Data on mean nearest-neighbour distance, density and minimum direct gap for crystals of space group P3m1 that contain nitrogen

Calculations with PBEsol in VASP give the mean nearest-neighbour distance, density and minimum direct gap of 11 crystals of space group P3m1 that contain nitrogen, collected in the table. The column of mean atomic mass is derived from the formula alone. Whether each of these crystals can actually be made is not addressed by such calculations. Some are known only as hypothetical structures.

```
crystal,mean nearest-neighbour distance (Å),mean atomic mass (u),density (g/cm³),minimum direct gap (eV)
ScAl4BN6,1.8245,20.6,3.31,2.332
Sc3BN4,1.8879,25.2,3.39,2.397
Sc5BN6,1.9588,26.6,3.42,2.042
YAl7N8,1.9160,24.4,3.60,2.596
Al3GaB2N6,1.7271,21.4,3.89,3.539
ScGaAsN,2.1135,50.9,4.73,1.339
Al3In5N8,2.0009,47.9,5.87,0.498
YSc2Ga3N6,2.1911,39.3,6.04,1.293
AlIn3N4,2.0505,53.4,6.24,0.224
ScGaInN3,2.2061,45.3,6.79,1.779
LuCuBrN,2.1198,83.1,7.79,1.887
```

Crystals with a larger minimum direct gap tend to have a lower mean atomic mass. LuCuBrN departs from this trend: its minimum direct gap of 1.887 eV exceeds the 0.498 eV of Al3In5N8, yet its mean atomic mass of 83.1 u is higher than the 47.9 u of Al3In5N8. Crystals that contain indium, 3 in number, average 0.834 eV in minimum direct gap, while the rest average 2.178 eV.